The Young's modulus, minimum optical phonon frequency and elastic constant C13 of crystals of space group P-3m1

The table below collects the Young's modulus, minimum optical phonon frequency and elastic constant C13 of 8 crystals of space group P-3m1, all of them calculated with PET-OMat-S in UPET.

| crystal | Young's modulus (GPa) | min. optical phonon at Γ (cm⁻¹) | C13 (GPa) |
|---|---|---|---|
| GePb2 | 30.21 | 19.0 | 23.4 |
| TlIr2Pb2 | 55.64 | 47.1 | 86.3 |
| Ba2EuSi6 | 75.81 | 63.0 | 32.5 |
| NiAgSb2 | 76.49 | 86.0 | 59.7 |
| Co2NiGe6 | 101.42 | 64.0 | 103.0 |
| Sc5VN6 | 372.71 | 109.8 | 88.6 |
| Hf2TiC3 | 397.31 | 116.9 | 127.4 |
| CrMo5N6 | 493.98 | 93.9 | 231.4 |

The elastic constant C13 and the Young's modulus tend to go together: where the elastic constant C13 is higher, the Young's modulus is mostly higher as well. A departure from this tendency is seen for TlIr2Pb2 and Ba2EuSi6. Of the two, TlIr2Pb2 has the higher elastic constant C13, 86.3 GPa compared with 32.5 GPa, whereas its Young's modulus, 55.64 GPa, is lower than the 75.81 GPa of Ba2EuSi6. Among these crystals the elastic constant C13 is highest for CrMo5N6, at 231.4 GPa, and lowest for GePb2, at 23.4 GPa.